## Crystals that contain gallium: minimum direct gap, formation energy and volume per atom

We calculated the minimum direct gap, formation energy and volume per atom of 10 crystals that contain gallium. The method was revPBE, and the program was SIESTA 5.4.2. The column for mean atomic mass needs no calculation. The formula of each crystal determines it.

\begin{tabular}{lrrrrr}
\hline
crystal & structure & minimum direct gap (eV) & formation energy (eV/atom) & mean atomic mass (u) & volume per atom (Å³) \\
\hline
YScGaN3 & I4mm & 0.5 & -1.17 & 41 & 12.697 \\
YGaN2 & P3m1 & 1.0 & -0.88 & 47 & 15.550 \\
GaInO3 & R32 & 1.4 & -1.48 & 47 & 12.028 \\
GaN & wurtzite & 1.7 & -0.47 & 42 & 12.104 \\
Ga3InO6 & R3 & 1.7 & -1.56 & 42 & 11.169 \\
GaAlN2 & R-3m & 2.5 & -0.60 & 31 & 9.300 \\
GaAlN2 & P3m1 & 2.7 & -0.93 & 31 & 11.403 \\
AlGa3O6 & R3 & 2.9 & -1.93 & 33 & 9.994 \\
ScGa3O6 & R3 & 3.0 & -2.07 & 35 & 10.856 \\
AlGaO3 & R32 & 3.6 & -2.22 & 29 & 9.621 \\
\hline
\end{tabular}

There is an inverse tendency between minimum direct gap and volume per atom. Crystals with a larger minimum direct gap mostly show a smaller volume per atom. ScGa3O6 and GaAlN2 (R-3m) run against this trend. ScGa3O6 has the larger minimum direct gap (3.0 eV against 2.5 eV). Yet its volume per atom is larger, at 10.856 Å³ against 9.300 Å³. Of all crystals listed, YGaN2 has the largest volume per atom (15.550 Å³). GaAlN2 (R-3m) has the smallest volume per atom (9.300 Å³). The mean volume per atom is 10.079 Å³ for the 4 crystals that contain aluminium. It is 12.401 Å³ for all other crystals listed.